### Calculated electron affinity and effective electron mass for single layers

Below are 7 single layers. Their electron affinity and effective electron mass come from calculations with PBE, run in GPAW. The crystal structures were relaxed beforehand with PBE+D3(BJ), a different method from the one used for these values.

```
crystal   electron affinity (eV)  electron mass (mₑ)
WS2                          3.8                 0.3
InSe                         4.1                 0.2
MoS2                         4.2                 0.5
Bi2Te2Se                     4.4                 0.1
HfSeS                        5.0                 0.4
Sn3Se4S2                     5.0                 0.3
GeSn2Se6                     5.3                 0.3
```

The electron affinity does not follow the effective electron mass in any obvious way. Neither one rises or falls with the other across the table. The largest electron affinity in this set belongs to GeSn2Se6, and the smallest electron affinity belongs to WS2. Their values are 5.3 eV and 3.8 eV.